For 12 films with (100) faces we compute the density of states near the Fermi level and work function with PBE in VASP 6.6.1. The table gives the values.

| crystal | crystal structure | film | DOS within 0.2 eV of the Fermi level (states/eV per atom) | work function (eV) |
|---|---|---|---|---|
| CoNiIrSi6(100) | I4mm | 3.9 Å | 0.4 | 4.58 |
| Al5Ni(100) | C2/m | 13.3 Å | 0.5 | 4.11 |
| CoPdSi2(100) | P2_1 | 9.3 Å | 0.5 | 4.60 |
| NiPtGe(100) | I-4m2 | 7.7 Å | 0.7 | 4.83 |
| NiSb2(100) | Pnnm | 5.2 Å | 0.8 | 4.53 |
| Ru4Si2GePb(100) | – | 10 Å, Pb at the surface | 0.8 | 4.03 |
| Ti2SiSn(100) | Pmn2_1 | 3.8 Å | 1.0 | 4.37 |
| NbV(100) | Cmmm | 9.6 Å | 1.1 | 3.60 |
| MgZr2TiBi2(100) | Immm | 4.2 Å | 1.2 | 3.56 |
| Ti2Ta3W5(100) | – | 8 Å, Ti at the surface | 1.3 | 3.75 |
| CoIrRu2(100) | I4/mmm | 7.4 Å | 1.6 | 5.07 |
| Ni4Pt3(100) | C2/m | 16.0 Å | 1.6 | 5.22 |

The work function is largest for Ni4Pt3(100), at 5.22 eV, and smallest for MgZr2TiBi2(100), at 3.56 eV. The work function does not follow the density of states near the Fermi level in any clear way across these crystals. The mean work function is 3.89 eV among the 3 crystals that contain titanium and 4.51 eV among the others.